Below you will find 9 crystals of space group Pmma, together with their volume per atom and density. These numbers were calculated using VASP and PBEsol. The mean atomic mass is fixed by the formula alone, so it does not depend on the calculations.

| crystal | volume per atom (Å³) | mean atomic mass (u) | density (g/cm³) |
|---|---|---|---|
| RbAuTe | 35.496 | 136.7 | 6.394 |
| SiGeO4 | 18.894 | 27.5 | 2.413 |
| ZrHfTa2W2 | 18.731 | 166.5 | 14.765 |
| ZrHfNb2W2 | 18.692 | 137.2 | 12.188 |
| HfAl | 18.327 | 102.7 | 9.308 |
| ZrHfV2W2 | 16.884 | 123.2 | 12.118 |
| AlAg | 16.198 | 67.4 | 6.912 |
| AgRu | 15.097 | 104.5 | 11.491 |
| Sr2ZrHfO6 | 13.599 | 54.1 | 6.605 |

The density ranges from 2.413 g/cm³ for SiGeO4 up to 14.765 g/cm³ for ZrHfTa2W2. In most cases, a crystal whose density is higher also has a higher mean atomic mass. Compared with RbAuTe, HfAl has the higher density (9.308 g/cm³ against 6.394 g/cm³), yet its mean atomic mass of 102.7 u is lower than the 136.7 u of RbAuTe. Why is RbAuTe less dense than HfAl when its atoms are heavier? Its volume per atom is 35.496 Å³, against 18.327 Å³ for HfAl. Density is the mean atomic mass divided by the volume per atom, so the extra room more than makes up for the extra mass.